### Overview of distance to the site's neighbours, maximum gap near the Fermi level and change in volume per atom in point defects in crystals that contain barium

This table lists the distance to the site's neighbours, maximum gap near the Fermi level and change in volume per atom of 9 point defects in crystals that contain barium, as calculated with PBE in GPAW.

```
crystal    crystal structure                                           defect  mean distance to neighbours (Å)  max. gap near the Fermi level (eV)  change in volume (%)
BaZrO3      cubic perovskite                                           25% Nb                             2.05                                2.83                 -1.79
BaAlSiH                 P3m1  25% P, +0.5% biaxial strain in the (0001) plane                             2.55                                0.50                 -0.50
BaI2                   P-62m                                         5.56% Se                             3.26                                2.02                 -0.45
BaPt2S3             P4_12_12                        Y-doped, cell of 24 atoms                             3.37                                1.01                 -0.07
Ba3SrS4                Pm-3m                       Mg-doped, cell of 32 atoms                             3.13                                2.32                  0.46
BaCdSbF               P4/nmm                                         12.5% Te                             3.07                                0.27                  0.57
Ba2SnO4               I4/mmm                       In-doped, cell of 35 atoms                             2.18                                2.66                  0.99
BaSrTi2O6               Amm2                                          16.7% N                             2.00                                1.03                  1.13
BaCa2AsP                P4mm                       Te-doped, cell of 30 atoms                             3.11                                1.63                  2.90
```

The largest maximum gap near the Fermi level in the table belongs to BaZrO3 with 25% Nb (2.83 eV), the smallest to BaCdSbF with 12.5% Te (0.27 eV). Across the table, knowing the distance to the site's neighbours of a crystal says little about its maximum gap near the Fermi level. Close in distance to the site's neighbours (3.07 Å and 3.11 Å), BaCdSbF with 12.5% Te and Te-doped BaCa2AsP are clearly apart in maximum gap near the Fermi level (0.27 eV and 1.63 eV).